### Longitudinal speed of sound, density and transverse speed of sound in crystals that contain aluminium

This table covers 14 crystals that contain aluminium. It shows longitudinal speed of sound, density and transverse speed of sound. Each value is a PET-MAD-S 1.6 result from UPET.

| crystal | structure | longitudinal speed of sound (km/s) | density (g/cm³) | transverse speed of sound (km/s) |
|---|---|---|---|---|
| AlInSbAs | Pmm2 | 4.3 | 4.9 | 2.3 |
| Al4SbAs2P | Pm | 5.7 | 3.6 | 3.3 |
| Al2GaIn2As5 | R3m | 4.7 | 4.8 | 2.6 |
| NaAlGa3 | P6/mmm | 3.7 | 4.4 | 1.6 |
| AlRu2Mo | Heusler | 5.9 | 9.5 | 3.0 |
| AlGa3Sb2As2 | Amm2 | 4.5 | 5.1 | 2.6 |
| Al2In8Sb3AsP6 | Pm | 4.4 | 4.8 | 2.4 |
| Al3In3PN5 | P3m1 | 6.6 | 5.1 | 3.3 |
| AlGaAu | half-Heusler | 3.9 | 8.8 | 1.8 |
| AlIn2As3 | I-4m2 | 4.5 | 5.0 | 2.4 |
| Al2GaSbAs2 | P3m1 | 4.9 | 4.4 | 2.8 |
| YScAlInN4 | Pm | 7.6 | 5.9 | 4.4 |
| Al2Ga3InAs4N2 | Cm | 5.5 | 5.2 | 3.1 |
| Ti3TaAl2N2 | P3m1 | 6.9 | 6.3 | 4.3 |

There is a tendency here. Crystals with a higher transverse speed of sound mostly show a higher longitudinal speed of sound too. Take Al4SbAs2P and AlRu2Mo. Al4SbAs2P has the higher transverse speed of sound, 3.3 km/s against 3.0 km/s. But its longitudinal speed of sound is lower, 5.7 km/s against 5.9 km/s. The 4 crystals that contain nitrogen have a mean transverse speed of sound of 3.8 km/s. The others average 2.5 km/s.